### Computed lattice parameter c and volume per atom in a set of crystals of the NiAs type that contain sulfur

For 9 crystals of the NiAs type that contain sulfur, the lattice parameter c and volume per atom were calculated with SevenNet-0, using SevenNet. The results are given in the following table.

```json
[
  {"crystal": "CoS", "c (Å)": 5.1716, "volume per atom (Å³)": 12.51},
  {"crystal": "NiS", "c (Å)": 5.1999, "volume per atom (Å³)": 13.27},
  {"crystal": "VS", "c (Å)": 6.1418, "volume per atom (Å³)": 13.29},
  {"crystal": "TiS", "c (Å)": 6.4307, "volume per atom (Å³)": 14.91},
  {"crystal": "TaS", "c (Å)": 6.7508, "volume per atom (Å³)": 15.44},
  {"crystal": "NbS", "c (Å)": 6.7038, "volume per atom (Å³)": 15.86},
  {"crystal": "HfS", "c (Å)": 6.9563, "volume per atom (Å³)": 17.05},
  {"crystal": "CdS", "c (Å)": 6.4629, "volume per atom (Å³)": 21.12},
  {"crystal": "SbS", "c (Å)": 7.7773, "volume per atom (Å³)": 22.85}
]
```

Among these crystals the volume per atom is largest for SbS (22.85 Å³) and smallest for CoS (12.51 Å³). A larger lattice parameter c mostly goes together with a larger volume per atom in this table. TaS and CdS do not follow the tendency. The lattice parameter c is 6.7508 Å for TaS and 6.4629 Å for CdS, so larger for TaS, while the volume per atom of TaS (15.44 Å³) is smaller than that of CdS (21.12 Å³).